In this experiment the effective hole mass and band gap of 11 crystals of four elements were computed with LDA, and VASP was used for all runs. The table collects the results. All calculations start from structures that were relaxed earlier with PBE.

```json
[
  {"crystal": "AlGa2B3P6", "structure": "Cm", "hole mass (mₑ)": 0.29, "band gap (eV)": 0.44},
  {"crystal": "Al2GaB3P6", "structure": "Cm", "hole mass (mₑ)": 0.32, "band gap (eV)": 0.47},
  {"crystal": "LaY3Al4O12", "structure": "Im-3m", "hole mass (mₑ)": 0.78, "band gap (eV)": 2.89},
  {"crystal": "ScTaPb2S6", "structure": "Pmma", "hole mass (mₑ)": 0.84, "band gap (eV)": 0.39},
  {"crystal": "TiSiN2O", "structure": "Cm", "hole mass (mₑ)": 1.33, "band gap (eV)": 1.94},
  {"crystal": "ZrSiN2O", "structure": "Cm", "hole mass (mₑ)": 1.36, "band gap (eV)": 2.62},
  {"crystal": "HfSiN2O", "structure": "Cm", "hole mass (mₑ)": 1.38, "band gap (eV)": 2.92},
  {"crystal": "AlGaSeO6", "structure": "P-42_1m", "hole mass (mₑ)": 1.46, "band gap (eV)": 0.44},
  {"crystal": "Sc2ZrHfO7", "structure": "Cmc2_1", "hole mass (mₑ)": 1.48, "band gap (eV)": 2.89},
  {"crystal": "LaYSc2O6", "structure": "P-6m2", "hole mass (mₑ)": 1.97, "band gap (eV)": 3.05},
  {"crystal": "ScGaSi2O7", "structure": "C2", "hole mass (mₑ)": 2.17, "band gap (eV)": 3.88}
]
```

Of all crystals in the table, ScGaSi2O7 has the largest effective hole mass, at 2.17 mₑ, and AlGa2B3P6 the smallest, at 0.29 mₑ. The band gap and the effective hole mass move mostly in the same direction: a larger band gap usually goes with a larger effective hole mass. LaY3Al4O12 and AlGaSeO6 go against this tendency: LaY3Al4O12 has the larger band gap (2.89 eV against 0.44 eV), yet its effective hole mass is smaller, 0.78 mₑ against 1.46 mₑ. Moving one element down its group gives the series TiSiN2O 1.33 mₑ, ZrSiN2O 1.36 mₑ, HfSiN2O 1.38 mₑ, and the effective hole mass rises throughout.